## Density and volume per atom of crystals of two elements

Density and volume per atom, calculated with PBE in the unnamed code, for 15 crystals of two elements. Values are below. Not computed: mean atomic mass. It is fixed by the formula.

```
crystal               mean atomic mass (u)  density (g/cm³)  volume per atom (Å³)
SiN (wurtzite)                       21.05              3.5                  9.93
CsH5 (P-6m2)                         22.99              2.4                 15.67
AlP2 (Fddd)                          29.64              3.1                 15.67
KAl3 (Cu3Au type)                    30.01              2.2                 23.06
BSe (rock salt)                      44.89              5.7                 13.02
Bi3H8 (P4mm)                         57.73              4.2                 22.99
Mn3Sn (Fm-3m)                        70.88              8.2                 14.41
Y2Zn (P4_2/nmc)                      81.06              4.6                 29.03
Al2Au (antifluorite)                 83.64              7.5                 18.55
OsO (CsCl type)                     103.11             15.8                 10.87
Cd3I2 (P-6m2)                       118.21              3.7                 52.92
CuOs2 (P6/mmm)                      148.00             17.2                 14.31
CsOs (CsCl type)                    161.57             10.4                 25.73
HgTe (CsCl type)                    164.09              9.9                 27.55
HfPb2 (cubic Laves)                 197.63             11.5                 28.66
```

Density and mean atomic mass tend to rise together here. There are exceptions. Mn3Sn and Cd3I2 go against this. Density: 8.2 g/cm³ for Mn3Sn, 3.7 g/cm³ for Cd3I2. Mean atomic mass: 70.88 u for Mn3Sn, 118.21 u for Cd3I2. So Mn3Sn has the higher density but the lower mean atomic mass. Cd3I2 is the less dense one. Its atoms are heavier than those of Mn3Sn. But its volume per atom is 52.92 Å³, against 14.41 Å³. Since density is mass over volume per atom, the extra room decides it. The density of CuOs2 is the highest here, 17.2 g/cm³. That of KAl3 is the lowest, 2.2 g/cm³.